### Results for crystals that contain barium: Young's modulus, static permittivity and band gap

This table collects calculated Young's modulus, static permittivity and band gap for 9 crystals that contain barium, obtained with PBEsol in VASP.

```
crystal,structure,Young's modulus (GPa),static relative permittivity,band gap (eV)
Ba3SrCl8,Pm-3m,36,7.8,5.03
Ba2Nb2O7,C2/m,42,8.4,4.34
Ba4TeSe3,Pm-3m,54,15.0,1.70
Ba4TeS3,Pm-3m,59,18.9,1.77
Ba2WTeO8,I-4,65,10.2,3.01
BaSrF4,R-3m,76,8.0,6.69
Ba3Al3SiGe2H3,R3,96,20.2,0.65
BaZr2SnO6,Pmm2,169,73.0,2.77
BaTaSbO6,F-43m,296,20.2,2.56
```

The static permittivity ranges from 7.8 for Ba3SrCl8 to 73.0 for BaZr2SnO6. As a tendency, the Young's modulus grows with the static permittivity across these crystals. Against this tendency, Ba4TeSe3 combines a higher static permittivity than BaSrF4 (15.0 against 8.0) with a Young's modulus that is lower (54 GPa against 76 GPa).

Compared with measurement, PBEsol usually gives smaller band gaps.